Ionisation energy, electron affinity and minimum direct gap of films that contain bismuth

Calculations with PBE in VASP 6.6.1 gave the ionisation energy, electron affinity and minimum direct gap of the 12 films that contain bismuth listed here.

```
crystal            crystal structure    film  ionisation energy (eV)  electron affinity (eV)  minimum direct gap (eV)
Al4BiSbAs2(11-20)                R3m   8.5 Å                   4.815                   4.033                    1.103
Na3Li3Bi2(11-20)               P-6m2   5.2 Å                   3.057                   2.646                    0.411
BiSbTe2Se(010)                    Cm   4.2 Å                   5.036                   3.563                    1.527
AlBiO3(11-20)                    R3c   5.4 Å                   5.094                   2.637                    2.470
Bi2TeO2(101)                  I4/mmm  11.5 Å                   3.955                   3.375                    0.710
Bi2SO2(101)                   I4/mmm   3.7 Å                   5.209                   3.385                    2.233
TlBiS2(11-20)                   R-3m   8.3 Å                   4.800                   3.234                    1.663
NaBiF4(11-20)                   R-3m   6.2 Å                   6.467                   2.681                    3.833
SrAuBi(11-20)               P6_3/mmc   9.8 Å                   3.825                   3.502                    0.323
Ba2AgAuBi2(11-20)              P-6m2   5.0 Å                   3.558                   2.857                    0.701
BiSb3Te5Se(010)                   Cm   4.3 Å                   5.006                   3.526                    1.505
BiSbO4(010)                     Cmmm   3.7 Å                   6.167                   5.532                    0.692
```

The highest ionisation energy was calculated for NaBiF4(11-20), at 6.467 eV, and the lowest ionisation energy for Na3Li3Bi2(11-20), at 3.057 eV. The crystals with the larger minimum direct gap generally also had the higher ionisation energy. The tendency did not hold for TlBiS2(11-20) and BiSbO4(010). With a larger minimum direct gap (1.663 eV against 0.692 eV), TlBiS2(11-20) nevertheless had the lower ionisation energy of the two (4.800 eV against 6.167 eV). Ba2AgAuBi2(11-20) and BiSbO4(010) had nearly the same minimum direct gap, 0.701 eV and 0.692 eV, but clearly different values of ionisation energy, 3.558 eV and 6.167 eV.